**Table of formation energy, band gap and mean nearest-neighbour distance for crystals of space group R-3**

The following table holds calculated values. It gives the formation energy, band gap and mean nearest-neighbour distance for 10 crystals of space group R-3. The calculations used PBEsol in VASP. The column for mean atomic mass needs no calculation. It is taken from the chemical formula.

| crystal | formation energy (eV/atom) | mean atomic mass (u) | band gap (eV) | mean nearest-neighbour distance (Å) |
|---|---|---|---|---|
| Pd2PtTe6 | −0.383 | 130.4 | 0.0 | 2.692 |
| Ni3PtAs8 | −0.343 | 80.9 | 0.0 | 2.379 |
| Bi2TeO6 | −1.189 | 71.3 | 2.7 | 2.042 |
| Mo6SbS8 | −0.699 | 63.6 | 0.0 | 2.409 |
| Y2PtSnO6 | −2.143 | 58.8 | 0.0 | 2.132 |
| Lu2ScAlO6 | −3.442 | 51.8 | 4.2 | 1.980 |
| La2ZnNiO6 | −2.380 | 49.8 | 1.0 | 2.000 |
| Ba2Zr7O16 | −3.468 | 46.8 | 3.8 | 2.136 |
| Mn3WO6 | −1.684 | 44.5 | 0.3 | 1.966 |
| Sc2TeO6 | −2.456 | 34.8 | 2.8 | 1.944 |

In most cases, the crystal with the larger mean nearest-neighbour distance also has the higher mean atomic mass. Compare Ba2Zr7O16 with Bi2TeO6. The mean nearest-neighbour distance is larger for Ba2Zr7O16 (2.136 Å against 2.042 Å). The mean atomic mass is lower for Ba2Zr7O16 (46.8 u against 71.3 u). This runs against the tendency.